Table: mean nearest-neighbour distances of crystals of space group P4/mmm

For 9 crystals of space group P4/mmm, the mean nearest-neighbour distances were calculated with HSEsol+SOC in the unnamed code. The results are given below. The mean atomic mass is computed from the formula and is not an output of the calculations.

| crystal | mean nearest-neighbour distance (Å) | mean atomic mass (u) |
|---|---|---|
| Al2CuRh3 | 2.5157 | 71.0 |
| AgPt | 2.7417 | 151.5 |
| Al2CuRu3 | 2.5431 | 70.1 |
| Al2Ni3Cu | 2.4276 | 48.9 |
| Nb5Mo3 | 2.7394 | 94.0 |
| V5Mo3 | 2.5929 | 67.8 |
| Al2CuPt3 | 2.5901 | 117.1 |
| W5Mo3 | 2.7131 | 150.9 |
| Ta5Mo3 | 2.7361 | 149.1 |

The largest and smallest values of mean nearest-neighbour distance are found for AgPt (2.7417 Å) and Al2Ni3Cu (2.4276 Å) respectively. Crystals with a higher mean atomic mass tend to have a larger mean nearest-neighbour distance as well, though not without exception.

One exception is Al2CuRh3 compared with V5Mo3. Its mean atomic mass of 71.0 u exceeds the 67.8 u of V5Mo3, while its mean nearest-neighbour distance of 2.5157 Å is smaller than the 2.5929 Å of V5Mo3. Moving down the group in V5Mo3 2.5929 Å, Nb5Mo3 2.7394 Å, Ta5Mo3 2.7361 Å, the mean nearest-neighbour distance does not follow a monotonic course.